The density and net spin moment per atom given here for 11 crystals of space group Cmmm came from PBEsol calculations run in SIESTA 5.4.2.

| crystal | density (g/cm³) | net moment per atom (μB) |
|---|---|---|
| TiVO4 | 4.487 | 0.167 |
| CdCoF4 | 5.117 | 0.500 |
| VAlSe2O2 | 5.145 | 0.227 |
| VFeO4 | 5.167 | 0.266 |
| NbRuO4 | 6.448 | 0.034 |
| La3AlFe2O9 | 6.972 | 0.420 |
| MnZn3 | 8.048 | 0.628 |
| Mn3Zn2Ag | 8.120 | 1.659 |
| Fe4Co5Pd | 9.053 | 1.949 |
| Fe4Co5Pt | 10.219 | 1.948 |
| Co2RhRu | 11.256 | 0.507 |

In most pairs of crystals, the one with the larger net spin moment per atom also had the higher density. Not every pair followed it. CdCoF4 had a larger net spin moment per atom than NbRuO4 (0.500 μB against 0.034 μB), but a density of 5.117 g/cm³, which was lower than the 6.448 g/cm³ of NbRuO4.